Calculated densities of states near the Fermi level are given here for 13 crystals that contain scandium. The method is r2SCAN, and the program is VASP. The crystal structures had been relaxed beforehand with PBE. Mean atomic masses come from the chemical formula alone.

```
crystal	DOS within 0.2 eV of the Fermi level (states/eV per atom)	mean atomic mass (u)
ScAu3 (P6_3/mmc)	0.5	159
Sc2Co (I4/mcm)	1.1	50
Sc2CoRuO6 (C2/m)	0.4	35
ScBi (rock salt)	0.2	127
ScTiN2 (Pmmn)	0.3	30
ScNi2 (cubic Laves)	0.7	54
ScMnBi2O6 (R3)	0.4	61
ScAl2 (cubic Laves)	0.6	33
KScRu2O6 (Amm2)	0.3	38
ScVH2 (Pmmm)	0.5	24
ScHf5 (P-62m)	0.6	156
ScNbH2 (Pmmm)	0.4	35
ScRh5 (P6/mmm)	1.2	93
```

The density of states near the Fermi level ranges from 0.2 states/eV per atom for ScBi to 1.2 states/eV per atom for ScRh5. Sorting the table by the mean atomic mass does not bring the densities of states near the Fermi level into any clear order.